Numerical results for crystals of three elements: effective hole mass and band gap

The following table holds the effective hole mass and band gap of 17 crystals of three elements. The values come from calculations in SIESTA 5.4.2 with revPBE. The geometries had been relaxed with PBEsol before the present calculations. The mean atomic mass requires no calculation. It is fixed by the formula.

| crystal | hole mass (mₑ) | band gap (eV) | mean atomic mass (u) |
|---|---|---|---|
| B2SbP (R3m) | 0.26 | 0.430 | 43.6 |
| Ge3Sn3N8 (R-3m) | 0.71 | 0.580 | 49.0 |
| CsCaI3 (Pnma) | 0.92 | 3.739 | 110.7 |
| YTaO4 (P2_1) | 1.88 | 3.153 | 55.6 |
| Al5GaN6 (P3m1) | 0.77 | 3.654 | 24.1 |
| Si3Ge3N8 (Pm) | 1.26 | 3.479 | 29.6 |
| Hf2SN2 (P6_3/mmc) | 0.42 | 0.869 | 83.4 |
| Ga6AsP5 (P-4m2) | 0.21 | 1.592 | 54.0 |
| Si5GeN8 (Pm) | 1.06 | 4.098 | 23.2 |
| Si2As2O (Cmc2_1) | 0.62 | 1.149 | 44.4 |
| Si3Ge3N8 (R-3m) | 0.81 | 2.708 | 29.6 |
| RbCaI3 (Pnma) | 0.78 | 3.658 | 101.2 |
| AlGa2P3 (Cmc2_1) | 0.33 | 1.701 | 43.2 |
| ZrHf3S8 (Pmm2) | 0.37 | 0.722 | 73.6 |
| Sc2AlN3 (Cm) | 0.44 | 1.379 | 26.5 |
| B2SbAs (R3m) | 0.23 | 0.851 | 54.6 |
| Si14GeSn (Amm2) | 0.21 | 0.456 | 36.5 |

Ordering the crystals by band gap shows that the effective hole mass is generally larger where the band gap is larger. Ga6AsP5 and Ge3Sn3N8 depart from this tendency. The band gap of Ga6AsP5 is larger (1.592 eV against 0.580 eV), but its effective hole mass is smaller (0.21 mₑ against 0.71 mₑ). The 3 crystals that contain phosphorus have a mean effective hole mass of 0.27 mₑ, the others a mean of 0.75 mₑ.